Using PBE in CP2K, we calculated the density of states near the Fermi level and mean nearest-neighbour distance of 7 crystals that contain titanium, which the table below summarizes.

| crystal | DOS within 0.2 eV of the Fermi level (states/eV per atom) | mean nearest-neighbour distance (Å) |
|---|---|---|
| Hf2TiNiSi4 (Pm) | 0.53 | 2.476 |
| TiNiSi4 (R-3m) | 0.36 | 2.375 |
| HfTiWN3 (P3m1) | 0.46 | 2.176 |
| TiAgPdSi (F-43m) | 0.68 | 2.725 |
| ZrTiSiGe (Pm) | 0.29 | 2.608 |
| SrTiSi2 (Pmc2_1) | 0.85 | 2.644 |
| TiGa6W (C2/m) | 0.29 | 2.680 |

The mean nearest-neighbour distance spans from 2.176 Å for HfTiWN3 to 2.725 Å for TiAgPdSi. The mean nearest-neighbour distance and the density of states near the Fermi level show no clear relation in this set.